Computed gap between filled and empty levels and distance to the site's neighbours of selected point defects in crystals that contain oxygen

Listed here are 6 point defects in crystals that contain oxygen together with their gap between filled and empty levels and distance to the site's neighbours, each obtained from an r2SCAN calculation in the unnamed plane-wave code.

| crystal | crystal structure | defect | gap between filled and empty levels (eV) | mean distance to neighbours (Å) |
|---|---|---|---|---|
| GaInO3 | P6_3/mmc | 7.14% Al | 2.3 | 1.8746 |
| SiO2 | rutile | 6.25% Se | 4.1 | 1.9566 |
| CaGe2O5 | P-1 | 5% Se | 2.8 | 2.3478 |
| LiLa2FeO6 | R-3 | 16.7% S | 0.9 | 2.3788 |
| Ba4Zr3O10 | I4/mmm | Br-doped, cell of 34 atoms | 0.0 | 2.8799 |
| La3SbO3 | C2/m | Ge-doped, cell of 28 atoms | 0.0 | 3.7938 |

Crystals with a larger distance to the site's neighbours mostly have a smaller gap between filled and empty levels. SiO2 with 6.25% Se goes against this trend. Its distance to the site's neighbours is larger than that of GaInO3 with 7.14% Al, 1.9566 Å against 1.8746 Å. Yet its gap between filled and empty levels is larger, 4.1 eV against 2.3 eV. The distance to the site's neighbours is largest for Ge-doped La3SbO3 and smallest for GaInO3 with 7.14% Al, with values of 3.7938 Å and 1.8746 Å.